This table holds calculated values, not measured ones: the volume per atom and density of 14 crystals that contain bromine, obtained with PBE in VASP 6.6.1. The mean atomic mass is not a result of the calculations. It follows from the formula.

```
crystal        structure  mean atomic mass (u)  volume per atom (Å³)  density (g/cm³)
Au2Br             I4/mmm                157.95                  26.3             10.0
Re2Br       antifluorite                150.77                  17.1             14.6
PtBr2             P4/mmm                118.30                  24.6              8.0
Sb3Br              Fm-3m                111.30                  26.8              6.9
Cs2AgBiBr6         Fm-3m                106.21                  37.8              4.7
CdBr               Fd-3m                 96.16                  27.3              5.8
Zr2Br       antifluorite                 87.45                  23.3              6.2
MoBr3                R-3                 83.92                  27.4              5.1
RbBr            P6_3/mmc                 82.69                  53.2              2.6
K2IBr               R-3m                 71.25                  41.9              2.8
Sc2Br             I4/mmm                 56.61                  29.6              3.2
KNaBr2              R-3m                 55.47                  32.4              2.8
Mg3Br           P6_3/mmc                 38.20                  28.6              2.2
B3Br                 R-3                 28.08                  16.2              2.9
```

Of all the crystals here, RbBr has the largest volume per atom (53.2 Å³), while B3Br has the smallest (16.2 Å³). Crystals with a larger volume per atom mostly have a lower density. The tendency does not hold for Sb3Br and B3Br. The volume per atom of Sb3Br is 26.8 Å³ and that of B3Br is 16.2 Å³, but the density of Sb3Br, 6.9 g/cm³, is higher than the 2.9 g/cm³ of B3Br. Compared with B3Br, Sb3Br has the larger volume per atom and still the higher density, because its mean atomic mass of 111.30 u exceeds the 28.08 u of B3Br.